### A table of lattice parameter a, Grüneisen parameter and linear thermal expansion coefficient at 300 K for crystals of the Cu3Au type

For each of 11 crystals of the Cu3Au type, we calculated the lattice parameter a, Grüneisen parameter and linear thermal expansion coefficient at 300 K with PET-OMAD-S, using UPET, and the results are collected in the table below.

| crystal | a (Å) | Grüneisen parameter at 300 K | linear thermal expansion at 300 K (×10⁻⁶/K) |
|---|---|---|---|
| SrCa3 | 5.57 | 1.1 | 22.42 |
| Sc3In | 4.46 | 2.1 | 21.20 |
| TaIr3 | 3.88 | 2.1 | 5.99 |
| AgPt3 | 3.94 | 2.3 | 9.17 |
| CuRh3 | 3.74 | 2.4 | 9.62 |
| VIr3 | 3.79 | 2.4 | 7.21 |
| Pd3Rh | 3.85 | 2.5 | 10.83 |
| PtRu3 | 3.80 | 2.5 | 7.72 |
| Ag3Pb | 4.26 | 2.6 | 23.75 |
| AgMo3 | 3.95 | 2.8 | 10.13 |
| Ag3Pt | 4.01 | 2.8 | 15.94 |

As a rule, though not without exceptions, the crystals whose lattice parameter a is larger also have a larger linear thermal expansion coefficient at 300 K. One exception is worth pointing out: TaIr3 has a larger lattice parameter a than CuRh3 (3.88 Å against 3.74 Å), but its linear thermal expansion coefficient at 300 K is smaller, 5.99 ×10⁻⁶/K compared with 9.62 ×10⁻⁶/K. Of all the crystals in the table, SrCa3 has the largest lattice parameter a, at 5.57 Å, and CuRh3 the smallest lattice parameter a, at 3.74 Å.